Listed in the table are the ionisation energy, band gap and electron affinity of 6 films that contain tellurium, computed with LDA using the CP2K 2026.2 code. Before these calculations, the structures had been relaxed with another method, HSE06.

```
crystal             crystal structure    film  ionisation energy (eV)  band gap (eV)  electron affinity (eV)
GeSn4Te5(100)                      I4   4.9 Å                     4.7          0.573                     4.1
HgZnTe2(110)                    I-42d  13.4 Å                     5.2          0.878                     4.3
Zn4CdTeSe4(100)                  Imm2   8.2 Å                     5.5          1.443                     4.1
MgTe(11-20)                 NiAs type   8.4 Å                     6.1          1.455                     4.7
MgHgTe2(110)                    I-42d   9.1 Å                     5.6          1.461                     4.1
Zn2Cd3Te3S2(11-20)                R3m   6.4 Å                     5.6          1.595                     4.0
```

Crystals with a higher ionisation energy tend to have a larger band gap as well, although the trend is not strict. Look at MgTe(11-20) and Zn2Cd3Te3S2(11-20) to see that the rule is not strict: MgTe(11-20) has a higher ionisation energy (6.1 eV against 5.6 eV), but a smaller band gap (1.455 eV against 1.595 eV). At one end of the range is MgTe(11-20), whose ionisation energy is highest in the table at 6.1 eV, and at the other end is GeSn4Te5(100), whose ionisation energy is lowest, at 4.7 eV.